Band gaps for a set of crystals of space group R-3m

The values in the table below are the band gaps of 9 crystals of space group R-3m, calculated with HSE06 using VASP 6.6.1. I should add that the structures used here had already been relaxed with r2SCAN. I included the mean atomic mass, though it comes from the formula alone and not from the calculations.

```json
[
  {"crystal": "K2LiLuCl6", "band gap (eV)": 6.4, "mean atomic mass (u)": 47},
  {"crystal": "LiInS2", "band gap (eV)": 2.6, "mean atomic mass (u)": 46},
  {"crystal": "CaGe2", "band gap (eV)": 0.0, "mean atomic mass (u)": 62},
  {"crystal": "Rb2LiLuCl6", "band gap (eV)": 6.6, "mean atomic mass (u)": 57},
  {"crystal": "Mg2Sc3GaO8", "band gap (eV)": 5.5, "mean atomic mass (u)": 27},
  {"crystal": "Hg2SeS", "band gap (eV)": 0.0, "mean atomic mass (u)": 128},
  {"crystal": "CoCu3Pd4O8", "band gap (eV)": 0.0, "mean atomic mass (u)": 50},
  {"crystal": "Cs2LiLuCl6", "band gap (eV)": 6.8, "mean atomic mass (u)": 66},
  {"crystal": "B", "band gap (eV)": 2.1, "mean atomic mass (u)": 11}
]
```

With each step down the group for the one element that changes, the band gap increases, as the series K2LiLuCl6 6.4 eV, Rb2LiLuCl6 6.6 eV, Cs2LiLuCl6 6.8 eV shows. Sorting the table by mean atomic mass does not bring the band gap into any recognisable order.